The table below lists the maximum gap near the Fermi level, change in volume per atom and distance to the site's neighbours of 12 indium-doped crystals that contain germanium. All values were calculated with r2SCAN in the unnamed plane-wave code.

```
crystal     crystal structure                      defect  max. gap near the Fermi level (eV)  change in volume (%)  mean distance to neighbours (Å)
Si3Ge2                   C2/m  In-doped, cell of 40 atoms                                 0.6                 1.113                             2.55
SiGe9                   I-4m2  In-doped, cell of 50 atoms                                 0.5                 1.208                             2.58
ZnCu2GeS4              Pmn2_1  In-doped, cell of 32 atoms                                 0.9                 1.809                             2.45
Ge2N2O                 Cmc2_1  In-doped, cell of 40 atoms                                 2.9                 2.425                             2.07
Si6GeSn                 P-42m  In-doped, cell of 32 atoms                                 0.2                 1.401                             2.56
Si3Ge11                    Cm  In-doped, cell of 28 atoms                                 0.2                 1.632                             2.59
GeS2                     Fdd2  In-doped, cell of 36 atoms                                 2.7                −3.928                             2.47
Zr3GeO8                  Cmmm  In-doped, cell of 48 atoms                                 2.9                 0.260                             2.16
Zn2SiGeAs4                I-4  In-doped, cell of 32 atoms                                 0.9                 1.944                             2.59
Si3Ge4                   Imm2  In-doped, cell of 28 atoms                                 0.2                 2.115                             2.59
Si3Ge3N8                 Imm2  In-doped, cell of 28 atoms                                 2.8                 3.681                             2.04
ZrGeO4                 P4/nbm  In-doped, cell of 24 atoms                                 4.0                 4.239                             2.05
```

There is a tendency in the table: where the distance to the site's neighbours is larger, the maximum gap near the Fermi level is usually smaller. It is a tendency, not a strict law, so some crystals may not follow it. We can see an exception when we compare In-doped Zn2SiGeAs4 with In-doped Si6GeSn. In-doped Zn2SiGeAs4 has the larger distance to the site's neighbours (2.59 Å against 2.56 Å), and yet its maximum gap near the Fermi level of 0.9 eV is larger than the 0.2 eV of In-doped Si6GeSn. In-doped ZnCu2GeS4 and In-doped GeS2 have nearly the same distance to the site's neighbours, 2.45 Å and 2.47 Å, but their maximum gap near the Fermi level differs clearly: 0.9 eV against 2.7 eV.